For 12 crystals of four elements, band gaps were computed. The method was B1WC, and the program was VASP. The table shows the results. These calculations start from structures relaxed with another method, r2SCAN. The mean atomic mass comes from the formula, not from the calculations.

```
crystal,structure,mean atomic mass (u),band gap (eV)
InCuSeS,Pm,72.35,0.8
Cu2HgSiTe4,Pmn2_1,108.27,1.0
CuAg2PSe4,I-4,78.27,1.3
Cu2HgSiS4,Pmn2_1,60.50,1.6
AlGa4In3N8,Pm,47.65,1.8
AlGa2Ag3S6,P31c,56.87,2.1
Sc2CuAgS4,I-42m,48.70,2.5
GaCuSiSe4,I-4,68.18,2.6
InGaZnO4,R3m,44.85,2.7
Ga2TeSeS,Cc,75.62,2.8
AgCSN,R3m,41.49,3.4
Mg4ZnCdO6,P-3m1,30.92,3.7
```

Crystals with a higher mean atomic mass mostly have a smaller band gap. Compare Ga2TeSeS and AlGa4In3N8. For Ga2TeSeS, the mean atomic mass is 75.62 u, for AlGa4In3N8 it is 47.65 u. So the mean atomic mass of Ga2TeSeS is higher. But the band gap of Ga2TeSeS, 2.8 eV, is larger than that of AlGa4In3N8, 1.8 eV.

Mg4ZnCdO6 has the largest band gap in the table, 3.7 eV. The smallest band gap belongs to InCuSeS, with 0.8 eV. Split the table by whether the crystals contain copper. The 6 that do have a mean band gap of 1.6 eV. The others have a mean of 2.8 eV.

These calculations do not show whether all of these crystals can be made. Some exist only on paper.